For 9 crystals of space group P4_2/nmc we list here the mean nearest-neighbour distance and density, which were obtained from calculations with r2SCAN, carried out in the unnamed plane-wave code. The mean atomic mass is listed alongside the calculated values, although it follows simply from the composition given by the formula.

```
crystal  mean atomic mass (u)  mean nearest-neighbour distance (Å)  density (g/cm³)
TiO2                       27                                 1.88            4.494
TiS2                       37                                 2.40            3.387
Nb4O5                      50                                 2.10            7.027
ZrS2                       52                                 2.54            4.132
TiSe2                      69                                 2.55            5.317
HfO2                       70                                 2.06           10.502
HfS2                       81                                 2.52            6.563
Zn3Sb2                     88                                 2.63            5.909
HfSe2                     112                                 2.65            7.835
```

Of the crystals listed, HfSe2 has the largest mean nearest-neighbour distance, 2.65 Å, and TiO2 the smallest, at 1.88 Å. A tendency can be seen between the two properties, in that a larger mean nearest-neighbour distance usually comes with a higher mean atomic mass. Compare TiS2 and HfO2. Although the mean nearest-neighbour distance of TiS2 is larger (2.40 Å against 2.06 Å), its mean atomic mass (37 u) is lower than the 70 u of HfO2. The comparison of TiSe2 with HfS2 also runs against the trend. With a mean nearest-neighbour distance of 2.55 Å, TiSe2 exceeds the 2.52 Å of HfS2 and thus has the larger mean nearest-neighbour distance, but its mean atomic mass (69 u) is lower than the value of 81 u obtained for HfS2. Where a single element is replaced by the next one down its group, the mean nearest-neighbour distance goes up at some steps and down at others, as the series TiS2 2.40 Å, ZrS2 2.54 Å, HfS2 2.52 Å shows.